## Table of mean nearest-neighbour distance, longitudinal speed of sound and Debye temperature for crystals that contain nickel

What follows are calculated mean nearest-neighbour distance, longitudinal speed of sound and Debye temperature for 11 crystals that contain nickel. I did the calculations in UPET 0.3.1 at the PET-OMat-S level.

| crystal | structure | mean nearest-neighbour distance (Å) | longitudinal speed of sound (km/s) | elastic Debye temperature (K) |
|---|---|---|---|---|
| Ca2NiH4 | Cmmm | 1.85 | 5.38 | 451.50 |
| CoNi2RuSi8 | P4/mmm | 2.34 | 6.62 | 432.91 |
| NiIrSi4 | R-3m | 2.38 | 5.39 | 302.48 |
| Zr2Ni4PdIrSi8 | Pm | 2.38 | 5.66 | 390.03 |
| NiPtSiGe | Pmn2_1 | 2.39 | 4.62 | 308.73 |
| Fe2CoNi5 | Pmmm | 2.48 | 5.87 | 491.40 |
| NiGe2 | fluorite | 2.48 | 4.41 | 246.75 |
| Fe3Co3Ni2 | P2/m | 2.49 | 5.44 | 408.22 |
| Al4NiIr2Ru | Pmmm | 2.57 | 5.88 | 469.13 |
| Ta8Ni3Pt | P422 | 2.57 | 4.54 | 300.74 |
| CoNiPdPt | Pm | 2.61 | 4.63 | 357.25 |

Fe2CoNi5 comes out on top in Debye temperature at 491.40 K, while NiGe2 sits at the bottom with 246.75 K. I see a general trend: a higher Debye temperature usually comes with a higher longitudinal speed of sound.

One case that goes against this is Ca2NiH4 and Zr2Ni4PdIrSi8: Ca2NiH4 has the higher Debye temperature of the two (451.50 K against 390.03 K), yet its longitudinal speed of sound of 5.38 km/s is lower than the 5.66 km/s of Zr2Ni4PdIrSi8. Fe2CoNi5 is another exception: its Debye temperature is higher than that of CoNi2RuSi8 (491.40 K against 432.91 K), yet its longitudinal speed of sound is lower (5.87 km/s against 6.62 km/s). For the 3 crystals that contain platinum I get a mean Debye temperature of 322.24 K, against 399.05 K for all the others.